## Results on maximum shift of a host atom and density of states near the Fermi level for tellurium vacancies

Calculations with PBEsol in VASP 6.6.1 have now been completed for 16 tellurium vacancies, and the table presents the resulting maximum shift of a host atom and density of states near the Fermi level.

```
crystal	crystal structure	defect	max. shift of a host atom (Å)	DOS within 0.4 eV of the Fermi level (states/eV per atom)
SnTe2	Fd-3m	Te vacancy, cell of 23 atoms	0.30	0.57
CdSnTeSe	R3m	Te vacancy, cell of 27 atoms	0.48	0.21
Te	Pm-3m	Te vacancy, cell of 31 atoms	0.05	0.57
Nb3Te4	P6_3/m	Te vacancy (6-fold site), cell of 27 atoms	0.07	0.41
RuTe2	Pa-3	Te vacancy, cell of 23 atoms	0.29	0.39
Sn4Te3SeS4	Cm	Te vacancy (site 2 of 3), cell of 23 atoms	0.42	0.23
LaYTe6	–	Te vacancy (next to 2 La and 4 Te), sheet, cell of 31 atoms	0.06	0.25
ScTe	P6_3/mmc	Te vacancy (site 2 of 2), cell of 31 atoms	0.19	0.70
CuTe	–	Te vacancy, sheet, cell of 31 atoms	0.93	0.39
Sb2Te3	Immm	Te vacancy (site 1 of 4), cell of 29 atoms	1.58	0.53
InTe	rock salt	Te vacancy, cell of 31 atoms	1.39	0.40
TiBeTeC	R3m	Te vacancy, cell of 27 atoms	0.36	0.46
GeSb2Te4	R-3m	Te vacancy (next to 3 Sb and 3 Te), cell of 27 atoms	0.47	0.52
PdPtTe2Se2	P3m1	Te vacancy (next to 3 Pd), cell of 23 atoms	0.12	0.42
AlInTeC	R3m	Te vacancy, cell of 27 atoms	0.37	0.21
PtSnTe4	P2/m	Te vacancy (next to 1 Pt and 2 Sn), cell of 23 atoms	0.35	0.46
```

Within this set of crystals, the maximum shift of a host atom gives no reliable indication of the density of states near the Fermi level. A distinction can be drawn between the 3 crystals that contain selenium, with a mean density of states near the Fermi level of 0.29 states/eV per atom, and the rest, with 0.45 states/eV per atom.